**Calculated elastic constant C33, shear modulus, elastic constant C13 and maximum zone-centre phonon frequency without LO shift of crystals of space group P-6m2**

Calculations with PET-OMat-S in UPET gave the elastic constant C33, shear modulus, elastic constant C13 and maximum zone-centre phonon frequency without LO shift of 13 crystals of space group P-6m2, which are listed here.

| crystal | C33 (GPa) | shear modulus (GPa) | C13 (GPa) | max. phonon at Γ, no LO shift (cm⁻¹) |
|---|---|---|---|---|
| Na6SiTe | 33.36 | 7.12 | 6 | 227 |
| La2ZnP2Te | 82.70 | 5.86 | 34 | 423 |
| NiPd2IrGe2 | 187.46 | 39.05 | 128 | 269 |
| CoNiPd2Ge2 | 209.45 | 55.76 | 122 | 269 |
| ScNbFe4 | 229.46 | 61.78 | 73 | 334 |
| Ni7Sn4 | 238.61 | 44.91 | 65 | 263 |
| TiMn6Al3As3 | 273.32 | 90.89 | 39 | 430 |
| Ti4AlCoN2 | 286.33 | 86.48 | 104 | 573 |
| Ti4AlSiC2 | 323.14 | 113.09 | 67 | 636 |
| Cr2W3N5 | 570.02 | 89.33 | 92 | 552 |
| VMoB4 | 598.25 | 218.29 | 139 | 951 |
| Nb5VN6 | 608.70 | 157.55 | 189 | 650 |
| TiTa2CN2 | 698.39 | 173.31 | 137 | 651 |

The shear modulus and the maximum zone-centre phonon frequency without LO shift generally rise together across the table. The tendency does not hold for Ni7Sn4 and La2ZnP2Te. The shear modulus of Ni7Sn4 is higher, 44.91 GPa against 5.86 GPa, but its maximum zone-centre phonon frequency without LO shift, 263 cm⁻¹, is lower than that of La2ZnP2Te, 423 cm⁻¹. VMoB4 shows the highest maximum zone-centre phonon frequency without LO shift, 951 cm⁻¹, while Na6SiTe shows the lowest maximum zone-centre phonon frequency without LO shift, 227 cm⁻¹.